Computed maximum atomic spin moment and maximum gap near the Fermi level for point defects in crystals that contain tin

Listed below are the maximum atomic spin moment and maximum gap near the Fermi level of 10 point defects in crystals that contain tin. All values were calculated with PBEsol in VASP.

```
crystal	crystal structure	defect	max. spin moment of an atom (μB)	max. gap near the Fermi level (eV)
Ti2SnO6	C2	H interstitial, cell of 37 atoms	0.315	2.26
Sc2ZnSnO6	R3	Bi-doped, cell of 40 atoms	0.157	1.97
CdSi2SnO7	C2	Bi-doped, cell of 33 atoms	0.208	1.42
Sr2SnS4	Ama2	6.25% Cl	0.254	1.06
GeSnO4	Cmmm	F interstitial, cell of 25 atoms	0.573	1.05
Ba2TiSnO6	Amm2	N-doped, cell of 30 atoms	0.498	1.05
SiSnSe2S2	C2	10% Cl	0.239	0.90
SiGe4SnN8	R3m	Ge vacancy (4-fold site), cell of 27 atoms	0.565	0.81
SiGeSnN4	Pm	6.25% C	0.364	0.73
MnSnO4	P2/m	O vacancy (3-fold site), cell of 23 atoms	2.870	0.22
```

In the table, the largest maximum gap near the Fermi level belongs to the H interstitial in Ti2SnO6 (2.26 eV) and the smallest maximum gap near the Fermi level to the O vacancy in MnSnO4 (0.22 eV). A larger maximum gap near the Fermi level mostly goes with a smaller maximum atomic spin moment. The F interstitial in GeSnO4 runs against this tendency: its maximum gap near the Fermi level is larger than that of SiGeSnN4 with 6.25% C (1.05 eV vs. 0.73 eV), but its maximum atomic spin moment is larger (0.573 μB vs. 0.364 μB). The H interstitial in Ti2SnO6 and Bi-doped CdSi2SnO7 also run counter to the trend, with maximum gap near the Fermi level values of 2.26 eV and 1.42 eV but maximum atomic spin moment values of 0.315 μB and 0.208 μB, respectively, i.e., a larger maximum gap near the Fermi level but a larger maximum atomic spin moment for the H interstitial in Ti2SnO6.